Listed here are 20 gold-doped crystals together with their distance to the site's neighbours, substitution energy and change in volume per atom, each obtained from a PBE calculation in the unnamed code.

```
crystal     crystal structure                                                                defect  mean distance to neighbours (Å)  substitution energy (eV)  change in volume (%)
Zn2Al3InO8                 Cm                                            Au-doped, cell of 28 atoms                           2.2222                      4.78                 2.032
MgRh2O4                spinel                                            Au-doped, cell of 56 atoms                           2.2255                      5.91                 1.339
MgHfSi2O7                  C2                                            Au-doped, cell of 44 atoms                           2.4453                      7.10                 2.131
Ca3PbF8                P4/mmm                                            Au-doped, cell of 48 atoms                           2.4559                      5.60                -1.329
MgHgS2                  P-4m2                                            Au-doped, cell of 32 atoms                           2.5063                      1.41                -0.870
Ti2MnNiO6                  R3                                            Au-doped, cell of 40 atoms                           2.5219                      2.60                 1.908
Ti2AlPt2P                 R3m                                            Au-doped, cell of 24 atoms                           2.6485                      2.25                 1.243
MgBe8CdCu2              P-4m2                                            Au-doped, cell of 48 atoms                           2.6791                     -0.39                 1.163
NiPdSi2                P2_1/m                                            Au-doped, cell of 32 atoms                           2.6877                      1.34                 0.950
AlNi                     R-3m  Au-doped, +1.6% biaxial strain in the (0001) plane, cell of 32 atoms                           2.7169                      0.34                 1.111
Zn2CdTe3                 P3m1                                            Au-doped, cell of 24 atoms                           2.7455                      1.23                 0.188
PdPt5Si3                   C2                                            Au-doped, cell of 36 atoms                           2.7574                      1.25                 0.724
Al3CoNiPt                C2/m                                            Au-doped, cell of 24 atoms                           2.7815                      1.54                 1.022
PtIr7                    C2/m                                            Au-doped, cell of 32 atoms                           2.7849                      1.06                 0.427
Rb2MnS2                  Ibam                                            Au-doped, cell of 30 atoms                           2.7878                      0.82                 2.554
Ti3Pd5                 P4/mmm                                            Au-doped, cell of 32 atoms                           2.7965                      0.11                 0.507
NiPd5                   P-3m1                                            Au-doped, cell of 24 atoms                           2.8048                     -0.14                 0.714
LuScPt2Bi2                R3m                                            Au-doped, cell of 24 atoms                           2.9306                      1.32                 1.289
Mg2AgPd                  Cmmm   Au-doped, +1.2% biaxial strain in the (110) plane, cell of 32 atoms                           3.0654                     -0.76                -0.152
Mg6InAg                P4/mmm                                            Au-doped, cell of 32 atoms                           3.0989                     -0.72                -1.479
```

Taken as a whole, the table shows a tendency for the substitution energy to be lower in crystals whose distance to the site's neighbours is larger. For Au-doped LuScPt2Bi2 (distance to the site's neighbours 2.9306 Å, substitution energy 1.32 eV) and Au-doped MgBe8CdCu2 (distance to the site's neighbours 2.6791 Å, substitution energy -0.39 eV), the tendency fails: the larger distance to the site's neighbours belongs to Au-doped LuScPt2Bi2, yet its substitution energy is higher. The substitution energy is highest for Au-doped MgHfSi2O7 and lowest for Au-doped Mg2AgPd, with values of 7.10 eV and -0.76 eV. Among the 4 crystals that contain oxygen, the substitution energy averages 5.10 eV, while the others average 1.02 eV. The defects are neutral, and their energies are given for atoms exchanged with the pure elements.